Below you'll find density and effective electron mass for 14 crystals that contain boron. These are calculated values (PBEsol, run in the unnamed plane-wave code). The mean atomic mass doesn't come out of the calculations at all. It is fixed by the formula. These results don't settle whether all of the crystals can be made. Some are known only from calculations.

| crystal | structure | density (g/cm³) | mean atomic mass (u) | electron mass (mₑ) |
|---|---|---|---|---|
| BaSc2B2O7 | R32 | 2.86 | 30 | 0.628 |
| B3P2C6N | P1 | 3.37 | 15 | 0.802 |
| BP | zinc blende | 3.00 | 21 | 0.309 |
| Ca2LiMg2B3N6 | Fmmm | 2.68 | 18 | 0.378 |
| Sc4InBAs6 | P3m1 | 4.43 | 63 | 0.736 |
| InBN2 | R-3m | 7.22 | 38 | 1.091 |
| AgBSe2 | I-42d | 6.18 | 69 | 0.366 |
| Ga2InBN4 | Cm | 6.19 | 40 | 0.194 |
| B4AsP3 | Cm | 3.65 | 26 | 0.343 |
| YB3O6 | Ibam | 3.71 | 22 | 0.866 |
| BN | zinc blende | 3.52 | 12 | 0.380 |
| RbAgB2F8 | Amm2 | 3.20 | 31 | 0.887 |
| Al5BP6 | Cm | 2.45 | 28 | 0.329 |
| Ca3LiMgB3N6 | R-3m | 2.69 | 19 | 0.393 |

At the top end for effective electron mass is InBN2 with 1.091 mₑ. At the bottom is Ga2InBN4 with 0.194 mₑ. Comparing the effective electron mass with the density across the table, there is no clear pattern.